The following table covers 7 crystals of space group P4/mmm that contain platinum. Their degree of spin polarisation near the Fermi level, density of states near the Fermi level and maximum atomic spin moment are not measured values but results of r2SCAN calculations that I carried out with the unnamed plane-wave code. Before these calculations, I relaxed the crystal structures with PBE. The column of mean atomic masses is derived from the formulas alone.

| crystal | degree of spin polarisation (%) | mean atomic mass (u) | DOS within 0.2 eV of the Fermi level (states/eV per atom) | max. spin moment of an atom (μB) |
|---|---|---|---|---|
| NiPt | 64.09 | 127 | 1.03 | 0.987 |
| Al2CoPt | 20.37 | 77 | 0.27 | 1.053 |
| FeHgPt2 | 58.82 | 162 | 0.54 | 3.466 |
| CoPt | 62.58 | 127 | 0.78 | 2.202 |
| FePt | 54.77 | 125 | 0.61 | 3.295 |
| FeNi6Pt | 66.73 | 75 | 1.00 | 3.167 |
| CoNi6Pt | 71.52 | 76 | 1.07 | 2.106 |

The density of states near the Fermi level is highest for CoNi6Pt and lowest for Al2CoPt, with values of 1.07 states/eV per atom and 0.27 states/eV per atom. Crystals with a higher degree of spin polarisation near the Fermi level mostly have a higher density of states near the Fermi level as well. The tendency does not hold for FeHgPt2 and FePt. The degree of spin polarisation near the Fermi level is 58.82 % for FeHgPt2 and 54.77 % for FePt, so it is higher for FeHgPt2, whereas the density of states near the Fermi level of FeHgPt2 (0.54 states/eV per atom) is lower than that of FePt (0.61 states/eV per atom). Crystals that contain nickel, of which there are 3, average 1.03 states/eV per atom in density of states near the Fermi level, while the others average 0.55 states/eV per atom.